Band gap, volume per atom and density of crystals that contain magnesium

The table lists 11 crystals that contain magnesium together with their band gap, volume per atom and density, as calculated with PBE in GPAW. The mean atomic mass needs no calculation, since the formula fixes it.

| crystal | structure | mean atomic mass (u) | band gap (eV) | volume per atom (Å³) | density (g/cm³) |
|---|---|---|---|---|---|
| LiMgH3 | R3c | 7 | 4.04 | 9.5 | 1.20 |
| MgV2SiO8 | Amm2 | 24 | 0.83 | 11.5 | 3.41 |
| MgCdHF3 | Cmcm | 32 | 4.14 | 13.0 | 4.14 |
| MgScInC2 | P-4m2 | 42 | 0.59 | 16.4 | 4.22 |
| Mg6HgSn | P4/mmm | 58 | 0.00 | 22.1 | 4.37 |
| MgCd4Se5 | R3m | 87 | 0.74 | 29.0 | 4.97 |
| Li2MgTl | Heusler | 61 | 0.00 | 19.4 | 5.20 |
| MgSc2Tl | Heusler | 80 | 0.00 | 22.8 | 5.81 |
| Sr2MgWO6 | Fm-3m | 48 | 2.85 | 12.8 | 6.24 |
| Mg2AgAu | P4/mmm | 88 | 0.00 | 18.2 | 8.05 |
| MgPd3 | Cu3Au type | 86 | 0.00 | 15.6 | 9.13 |

As a rough rule here, the higher the mean atomic mass, the larger the volume per atom. Mg2AgAu and MgSc2Tl go against this. The mean atomic mass of Mg2AgAu is higher (88 u versus 80 u), but its volume per atom, 18.2 Å³, is smaller than the 22.8 Å³ of MgSc2Tl. The volume per atom ranges from 9.5 Å³ for LiMgH3 up to 29.0 Å³ for MgCd4Se5. Compare MgCd4Se5 and Mg2AgAu. Their mean atomic mass values, 87 u and 88 u, are nearly equal, whereas their volume per atom values, 29.0 Å³ and 18.2 Å³, are clearly apart.